### Crystals that contain mercury: band gaps

We compute the band gaps of 20 crystals that contain mercury with PBE0@PBE, using GPAW, and collect the results in the table. The structures come from a prior relaxation with PBEsol. Unlike the other columns, the mean atomic mass depends only on the formula.

```
crystal      structure  mean atomic mass (u)  band gap (eV)
MgHg3Te4         I-42m                142.06            1.3
Mg5HgTe5S           Cm                 82.68            3.0
Zn3HgTe2Se2       Pmm2                101.23            1.9
K2Hg3Ge2S8          C2                 72.11            3.1
Zn6CdHgS8         P3m1                 60.11            2.6
Rb2HgF4         I4/mmm                 63.93            4.5
Cd2HgSeS2        I-4m2                 94.75            1.8
Hf2ZnHgO6          R-3                 71.89            4.2
K4HgP2            R-3m                 59.85            2.3
CdHg2Se3            C2                125.08            1.8
K2Hg3Pb2S8          C2                 90.06            2.3
Mg2ZnHgSe4          Cm                 78.81            2.6
HgF2          fluorite                 79.53            3.8
Ag2HgGeS4          I-4                 77.15            2.1
MgZn4Hg3S8          Pm                 71.50            2.5
ZnCd3HgTe5          Cm                124.12            1.9
CdHgS2           P-4m2                 94.28            1.9
HgPtF6            R-3m                 63.71            4.3
ZnHgS2           P-4m2                 82.52            2.3
MgZn2HgTe4       I-42m                108.26            2.5
```

Rb2HgF4 shows the largest band gap in the table (4.5 eV), while MgHg3Te4 shows the smallest (1.3 eV). Crystals with a higher mean atomic mass mostly have a smaller band gap. An exception is HgF2, whose mean atomic mass of 79.53 u is higher than that of K4HgP2 (59.85 u), while its band gap, 3.8 eV, is larger than that of K4HgP2, 2.3 eV. Averaged over the 3 crystals that contain fluorine, the band gap comes to 4.2 eV, against 2.4 eV for the rest.